This table covers 8 mercury-doped crystals that contain arsenic. The change in volume per atom and distance to the site's neighbours shown for each were computed with r2SCAN, and the runs were done in the unnamed plane-wave code.

```
crystal      crystal structure                      defect  change in volume (%)  mean distance to neighbours (Å)
GaInAsP                     Cm  Hg-doped, cell of 36 atoms                  -0.3                             2.54
InAs               zinc blende  Hg-doped, cell of 32 atoms                  -0.1                             2.64
GaIn2SbAs2                P3m1  Hg-doped, cell of 36 atoms                   0.6                             2.73
Al6SbAs5                  P3m1  Hg-doped, cell of 48 atoms                   0.7                             2.61
ZnCdSi2As4                 I-4  Hg-doped, cell of 64 atoms                   0.7                             2.63
Al8SbAs7                    C2  Hg-doped, cell of 32 atoms                   1.1                             2.65
EuAl2GaAs                 P3m1  Hg-doped, cell of 30 atoms                   1.4                             2.95
In3CuAs2Te2              P-4m2  Hg-doped, cell of 32 atoms                   2.8                             2.83
```

Of all the crystals listed, Hg-doped EuAl2GaAs has the largest distance to the site's neighbours (2.95 Å) and Hg-doped GaInAsP the smallest (2.54 Å). If you sort the crystals by change in volume per atom, the distance to the site's neighbours mostly increases along with it, though a few crystals break the pattern. The trend does not hold for Hg-doped Al6SbAs5 and Hg-doped InAs. With 0.7 % against -0.1 %, Hg-doped Al6SbAs5 has the larger change in volume per atom, and still its distance to the site's neighbours, at 2.61 Å, is smaller than that of Hg-doped InAs, at 2.64 Å.